## Computed values of mean nearest-neighbour distance and density across crystals that contain niobium

The table below lists the mean nearest-neighbour distance and density of 10 crystals that contain niobium, calculated with RPBE in VASP 6.6.1. Unlike the other columns, the mean atomic mass is derived from the formula alone and was not calculated. Calculations with RPBE commonly produce slightly enlarged volumes and, as a consequence, slightly low densities.

```
crystal	mean nearest-neighbour distance (Å)	mean atomic mass (u)	density (g/cm³)
HfNb3 (P-6m2)	2.9702	114	9.58
NbMo (Cmmm)	2.7936	94	9.19
NbP (Cmcm)	2.5174	62	6.59
HfNbN2 (P4/mmm)	2.2567	75	10.78
NbN (I4_1md)	2.2338	53	8.01
TaNbN2 (Pc)	2.2311	75	11.30
NbB (Cmcm)	2.1582	52	7.42
ZrNb2V3N6 (P3m1)	2.1562	43	6.98
Ta3Nb2VN6 (P3)	2.0690	72	10.39
NbB2 (P6/mmm)	2.0270	38	6.67
```

The density ranges from 6.59 g/cm³ for NbP to 11.30 g/cm³ for TaNbN2. A higher density mostly goes together with a higher mean atomic mass in this table. Not every pair follows the trend, however. TaNbN2 has a higher density than HfNb3, with 11.30 g/cm³ compared with 9.58 g/cm³, but its mean atomic mass of 75 u is lower than the 114 u of HfNb3. The lower density of HfNb3 compared with TaNbN2, despite its heavier atoms, follows from its volume per atom of 19.813 Å³, which exceeds the 11.092 Å³ of TaNbN2. Among the crystals in the table, 5 contain nitrogen. Their mean density is 9.49 g/cm³, while that of the rest is 7.89 g/cm³.